### Calculated Fermi velocity and density of states near the Fermi level of crystals that contain aluminium

The table lists the Fermi velocity and density of states near the Fermi level of 13 crystals that contain aluminium, calculated with LDA in FLEUR. Structural relaxation preceded these calculations and used PBEsol. The mean atomic mass is not a calculated result but follows directly from the chemical formula.

| crystal | structure | mean Fermi velocity (×10⁵ m/s) | DOS within 0.2 eV of the Fermi level (states/eV per atom) | mean atomic mass (u) |
|---|---|---|---|---|
| LiAl2Pd | Heusler | 10.7 | 0.224 | 41.8 |
| AlSb | Cmcm | 8.4 | 0.327 | 74.4 |
| Al3Ag | I4/mmm | 13.4 | 0.328 | 47.2 |
| Al2Ga | CdI2 type | 13.7 | 0.384 | 41.2 |
| NbAlN2 | P3m1 | 3.1 | 0.441 | 37.0 |
| Al2CoAg | P4/mmm | 4.5 | 0.480 | 55.2 |
| Al2CoAg | P4mm | 3.7 | 0.557 | 55.2 |
| AlNi2W | Heusler | 4.0 | 0.648 | 82.1 |
| TiNbAl2 | Pmmm | 3.9 | 0.666 | 48.7 |
| Cr2Al | I4/mmm | 2.7 | 0.854 | 43.7 |
| AlCu2Mo | F-43m | 2.0 | 1.132 | 62.5 |
| Ti2AlAg | I4/mmm | 3.3 | 1.273 | 57.6 |
| AlCoPt | half-Heusler | 2.2 | 1.331 | 93.7 |

The Fermi velocity broadly decreases as the density of states near the Fermi level increases across the table. One departure from this trend concerns AlNi2W and NbAlN2. Although the density of states near the Fermi level of AlNi2W is higher (0.648 states/eV per atom versus 0.441 states/eV per atom), its Fermi velocity is higher (4.0 ×10⁵ m/s versus 3.1 ×10⁵ m/s). The density of states near the Fermi level is 0.327 states/eV per atom for AlSb and 0.328 states/eV per atom for Al3Ag, nearly equal, whereas the Fermi velocity is clearly different at 8.4 ×10⁵ m/s and 13.4 ×10⁵ m/s respectively.